Crystals that contain zirconium: density and volume per atom

This table holds calculated density and volume per atom of 10 crystals that contain zirconium. Method: PBEsol, program: VASP. The mean atomic mass is not a calculated result. It follows from the formula.

| crystal | density (g/cm³) | mean atomic mass (u) | volume per atom (Å³) |
|---|---|---|---|
| SrZrI2 (P-3m1) | 6.3 | 108.16 | 28.490 |
| ZrHf6C4N3 (R3m) | 12.5 | 89.44 | 11.922 |
| ZrTa2C3 (C2/m) | 11.8 | 81.53 | 11.475 |
| ZrHfSN2 (Cm) | 7.9 | 65.96 | 13.779 |
| ZrTiSeS3 (Amm2) | 4.0 | 52.37 | 21.552 |
| ZrNiSi2 (P4mm) | 5.9 | 51.52 | 14.596 |
| Zr2GeO3 (P-6m2) | 6.3 | 50.51 | 13.240 |
| LiZr (P4/nmm) | 3.9 | 49.08 | 20.899 |
| Zr3TiN4 (P4/mmm) | 6.9 | 47.20 | 11.279 |
| KZrTiSnO6 (Cm) | 3.3 | 39.29 | 19.821 |

A smaller volume per atom is mostly found in crystals whose density is higher. Compare SrZrI2 and KZrTiSnO6: the density is higher for SrZrI2 (6.3 g/cm³, against 3.3 g/cm³), but the volume per atom is larger (28.490 Å³, against 19.821 Å³).

Density is mean atomic mass over volume per atom. For SrZrI2 the volume is larger, but the mass, 108.16 u against 39.29 u for KZrTiSnO6, is larger still. So SrZrI2 is denser. Averaged over the 3 crystals that contain nitrogen, the volume per atom is 12.327 Å³. The remaining crystals average 18.582 Å³. The largest volume per atom belongs to SrZrI2 (28.490 Å³), the smallest to Zr3TiN4 (11.279 Å³).